Calculated band gap and ionisation energy are given below for 6 films that contain scandium. All values were obtained with HSE06 using VASP. Before these calculations, the structures had been relaxed using PBE.

```
crystal            crystal structure                    film  band gap (eV)  ionisation energy (eV)
Sc3Al2InN6(11-20)                  –  9 Å, In at the surface          1.440                    4.33
Sc2GeTe2Se2(100)                Imm2                   8.5 Å          1.122                    4.89
YScN2(100)                         –   8 Å, Y at the surface          0.777                    3.19
La2Y3Sc5N10(100)                   –  8 Å, La at the surface          0.433                    2.70
ScAl3O6(10-10)                 P-3m1                   8.2 Å          4.687                    7.36
ScTlS2(11-20)               P6_3/mmc                   9.5 Å          2.251                    4.63
```

The band gap ranges from 0.433 eV for La2Y3Sc5N10(100) to 4.687 eV for ScAl3O6(10-10). As a rule, though not always, a higher ionisation energy comes with a larger band gap.

The tendency does not hold for Sc2GeTe2Se2(100) and Sc3Al2InN6(11-20). Although Sc2GeTe2Se2(100) has a higher ionisation energy (4.89 eV, against 4.33 eV for Sc3Al2InN6(11-20)), its band gap of 1.122 eV is smaller than the 1.440 eV of Sc3Al2InN6(11-20). Splitting the table, the 3 crystals that contain nitrogen give a mean band gap of 0.883 eV, while the others give 2.687 eV.